# Crystals that contain aluminium, with calculated formation energy, mean nearest-neighbour distance and density

For 13 crystals that contain aluminium, the formation energy, mean nearest-neighbour distance and density were calculated with MACE-MPA-0 in MACE 0.3.16 and collected in the table below. Unlike the other columns, the mean atomic mass was derived from the formula rather than calculated.

```
crystal,formation energy (eV/atom),mean nearest-neighbour distance (Å),mean atomic mass (u),density (g/cm³)
Cs2AlAuI6 (P4/mmm),-0.986,3.092,125,5.00
Al3Au (I4/mmm),-0.097,2.853,69,6.93
CaAlGaTe4 (I222),-0.745,2.768,92,4.71
Al2In3Sb4P (R3m),-0.146,2.658,92,4.85
AlNi2Mo (Heusler),-0.175,2.559,60,7.73
Al2Ga3InAs6 (P3m1),-0.362,2.494,69,4.67
Al5InAs5P (Cm),-0.446,2.464,55,3.82
Al3In2As4N (Cm),-0.335,2.308,62,4.59
TaAlWC (R3m),-0.227,2.308,101,11.77
Zr2AlN3 (I4/mmm),-1.392,2.123,42,6.12
GaAlN2 (R-3m),-0.616,2.075,31,5.69
NbAlCN (P3m1),-0.480,2.010,36,4.71
GaAlN2 (P-6m2),-0.780,1.923,31,4.85
```

Cs2AlAuI6 showed the largest mean nearest-neighbour distance in the table (3.092 Å), while the smallest mean nearest-neighbour distance, 1.923 Å, was found for GaAlN2 (P-6m2). The crystals with the larger mean nearest-neighbour distance generally also had the higher mean atomic mass. The tendency did not hold for Al3Au and TaAlWC. With a larger mean nearest-neighbour distance (2.853 Å against 2.308 Å), Al3Au nevertheless had the lower mean atomic mass of the two (69 u against 101 u).